**Calculated mean nearest-neighbour distance and minimum optical phonon frequency for crystals of space group Cm that contain oxygen**

The table lists the mean nearest-neighbour distance and minimum optical phonon frequency of 18 crystals of space group Cm that contain oxygen, calculated with SevenNet-0 in SevenNet.

```
crystal	mean nearest-neighbour distance (Å)	min. optical phonon at Γ (cm⁻¹)
HfSi2GeO8	1.7940	-45.33
La2SiGeO7	1.8247	59.47
HfIn2GeO7	1.9027	75.10
Hf2TiVO8	1.9146	-81.55
Zn2Al3GaO8	1.9174	107.10
HfNb2GeO8	1.9222	-86.87
ZnAl4CdO8	1.9236	67.00
YAl2InO6	1.9619	-111.35
Zn3In2GeO8	1.9764	76.02
MgZn5O6	1.9981	80.10
Zr3GeO8	2.0078	-85.14
Mg5SnO6	2.0133	79.03
Zn3CdO4	2.0271	67.31
FeSnBi2O6	2.0650	-64.98
MnSnBi2O6	2.0736	-62.28
CdSnO3	2.1153	41.40
In2Cd3SnO8	2.1341	47.91
NaLaZr2O6	2.1474	-61.41
```

Zn2Al3GaO8 tops the table in minimum optical phonon frequency with 107.10 cm⁻¹, while YAl2InO6 is at the bottom with −111.35 cm⁻¹. Across these crystals, mean nearest-neighbour distance and minimum optical phonon frequency do not follow each other in any clear way.

In this table a negative frequency denotes an imaginary mode. Its presence means the structure is unstable as given.